# Calculated volume per atom, minimum optical phonon frequency, elastic constant C44 and bulk modulus of crystals of space group I4/mmm that contain oxygen

The table lists the volume per atom, minimum optical phonon frequency, elastic constant C44 and bulk modulus of 7 crystals of space group I4/mmm that contain oxygen, as calculated with PET-OMat-S in UPET.

<table>
<tr><th>crystal</th><th>volume per atom (Å³)</th><th>min. optical phonon at Γ (cm⁻¹)</th><th>C44 (GPa)</th><th>bulk modulus (GPa)</th></tr>
<tr><td>Ba3Pb2O7</td><td>17.6</td><td>44</td><td>49</td><td>90.4</td></tr>
<tr><td>Fe2NiO3</td><td>10.2</td><td>132</td><td>55</td><td>150.1</td></tr>
<tr><td>Ag4WO4</td><td>14.7</td><td>31</td><td>1</td><td>95.3</td></tr>
<tr><td>La2FeO4</td><td>13.9</td><td>29</td><td>41</td><td>117.0</td></tr>
<tr><td>Ba2La2CuO6</td><td>17.6</td><td>-46</td><td>37</td><td>80.0</td></tr>
<tr><td>Ba2Ca3As2O2</td><td>25.4</td><td>47</td><td>20</td><td>42.8</td></tr>
<tr><td>Ba3Sn2O7</td><td>16.1</td><td>67</td><td>51</td><td>107.2</td></tr>
</table>

- The largest volume per atom in the table is found for Ba2Ca3As2O2 (25.4 Å³), the smallest for Fe2NiO3 (10.2 Å³).
- In general, the bulk modulus is lower where the volume per atom is larger.
- An exception is seen for Ba3Sn2O7 and Ag4WO4: Ba3Sn2O7 has the larger volume per atom of the two (16.1 Å³ against 14.7 Å³), yet its bulk modulus is higher (107.2 GPa against 95.3 GPa).
- The 4 crystals that contain barium have a mean volume per atom of 19.2 Å³, against 12.9 Å³ for the remaining crystals.

A negative value in the table below is to be read as an imaginary phonon frequency. Any such value shows that the structure, as given, is not stable.